The table below lists the elastic constant C12, elastic constant C44, elastic constant C11 and volume per atom of 10 crystals with the cubic Laves structure, calculated with r2SCAN in the unnamed code.

```
crystal  C12 (GPa)  C44 (GPa)  C11 (GPa)  volume per atom (Å³)
ScIr2       183.48        132      340.7                16.604
ZrCo2       150.01        109      308.0                13.335
HfNi2       137.49        101      308.0                13.478
NaPt2       100.93         92      214.2                17.629
TiZn2        68.26         81      219.9                14.763
HfZn2        77.31         68      212.7                16.086
ZrZn2        74.52         59      191.8                16.475
CaAl2        29.58         47      122.1                21.213
LaAl2        32.15         44      147.3                22.412
ThOs2       204.10         27      260.7                18.977
```

A higher elastic constant C44 tends to go with a smaller volume per atom, although the relation is not strict. Compared with TiZn2, ScIr2 has a higher elastic constant C44 (132 GPa versus 81 GPa) but a larger volume per atom (16.604 Å³ versus 14.763 Å³), contrary to the general pattern. The volume per atom shows no steady trend in the series TiZn2 14.763 Å³, ZrZn2 16.475 Å³, HfZn2 16.086 Å³, in which only one element changes, moving down its group. Of the crystals listed, LaAl2 has the largest volume per atom, at 22.412 Å³, and ZrCo2 has the smallest, at 13.335 Å³.